The values below are calculated, not measured. They give the density and volume per atom of 11 crystals of three elements, from PBE runs in VASP 6.6.1. The mean atomic mass needs no calculation. The formula fixes it.

```json
[
  {"crystal": "CaZrN", "structure": "P4/mmm", "density (g/cm³)": 3.31, "volume per atom (Å³)": 24.3, "mean atomic mass (u)": 48},
  {"crystal": "ZnH2I4", "structure": "I4/mmm", "density (g/cm³)": 3.89, "volume per atom (Å³)": 35.1, "mean atomic mass (u)": 82},
  {"crystal": "Mg3CdTe4", "structure": "P1", "density (g/cm³)": 4.11, "volume per atom (Å³)": 35.1, "mean atomic mass (u)": 87},
  {"crystal": "CdZnS2", "structure": "Pna2_1", "density (g/cm³)": 4.38, "volume per atom (Å³)": 22.9, "mean atomic mass (u)": 60},
  {"crystal": "ZrBiS3", "structure": "R-3c", "density (g/cm³)": 5.73, "volume per atom (Å³)": 23.0, "mean atomic mass (u)": 79},
  {"crystal": "CrSbC3", "structure": "cubic perovskite", "density (g/cm³)": 5.84, "volume per atom (Å³)": 11.9, "mean atomic mass (u)": 42},
  {"crystal": "Al4Co3Ni", "structure": "P4/mmm", "density (g/cm³)": 6.06, "volume per atom (Å³)": 11.8, "mean atomic mass (u)": 43},
  {"crystal": "InFe2B", "structure": "P4/mmm", "density (g/cm³)": 6.75, "volume per atom (Å³)": 14.6, "mean atomic mass (u)": 59},
  {"crystal": "TlAgS2", "structure": "P4/mmm", "density (g/cm³)": 6.78, "volume per atom (Å³)": 23.1, "mean atomic mass (u)": 94},
  {"crystal": "SbTe2O3", "structure": "I4/mmm", "density (g/cm³)": 6.82, "volume per atom (Å³)": 17.2, "mean atomic mass (u)": 71},
  {"crystal": "NbSnTe4", "structure": "P-6m2", "density (g/cm³)": 6.89, "volume per atom (Å³)": 29.0, "mean atomic mass (u)": 120}
]
```

The mean atomic mass and the volume per atom tend to rise together. A higher mean atomic mass usually comes with a larger volume per atom. Compare SbTe2O3 and CaZrN: mean atomic mass 71 u and 48 u, volume per atom 17.2 Å³ and 24.3 Å³. Here the crystal with the higher mean atomic mass has the smaller volume per atom, against the trend. TlAgS2 and ZnH2I4 also break the trend. The mean atomic mass of TlAgS2 is higher, at 94 u against 82 u. But the volume per atom of TlAgS2 is smaller, at 23.1 Å³ against 35.1 Å³. Measured volumes are usually slightly smaller than those from PBE. As a result, the calculated densities are slightly too low.